Calculated formation energy and maximum zone-centre phonon frequency without LO shift: crystals of three elements

The table below lists the formation energy and maximum zone-centre phonon frequency without LO shift of 10 crystals of three elements, calculated with PBEsol in the unnamed plane-wave code.

```
crystal	structure	formation energy (eV/atom)	max. phonon at Γ, no LO shift (cm⁻¹)
Hf2TiC3	Cmmm	-0.9272	674.06
Li5NCl2	R-3m	-1.1589	654.37
NaMgF3	cubic perovskite	-3.1903	539.44
TaNb3P4	C2	-1.0918	410.13
CoCuSi2	Pmc2_1	-0.3318	406.63
Li2AuCl3	P-3m1	-1.1441	374.22
LiMg2P2	I4/mmm	-0.3800	345.25
TiAl2Pt	P3m1	-0.4308	338.40
VCrNi8	P4/m	-0.1129	285.19
Ag2SeBr6	Fm-3m	-0.0778	235.25
```

In most cases, the crystals whose maximum zone-centre phonon frequency without LO shift is higher are those whose formation energy is lower. Not every pair fits. Take Hf2TiC3 (maximum zone-centre phonon frequency without LO shift 674.06 cm⁻¹, formation energy -0.9272 eV/atom) and NaMgF3 (maximum zone-centre phonon frequency without LO shift 539.44 cm⁻¹, formation energy -3.1903 eV/atom): Hf2TiC3 has the higher maximum zone-centre phonon frequency without LO shift, yet its formation energy is higher.

Likewise, CoCuSi2 has a higher maximum zone-centre phonon frequency without LO shift than TiAl2Pt (406.63 cm⁻¹ and 338.40 cm⁻¹), although the formation energy of CoCuSi2, -0.3318 eV/atom, is higher than the -0.4308 eV/atom found for TiAl2Pt. With 674.06 cm⁻¹, the maximum zone-centre phonon frequency without LO shift of Hf2TiC3 is the highest in this table. The maximum zone-centre phonon frequency without LO shift of Ag2SeBr6, 235.25 cm⁻¹, is the lowest.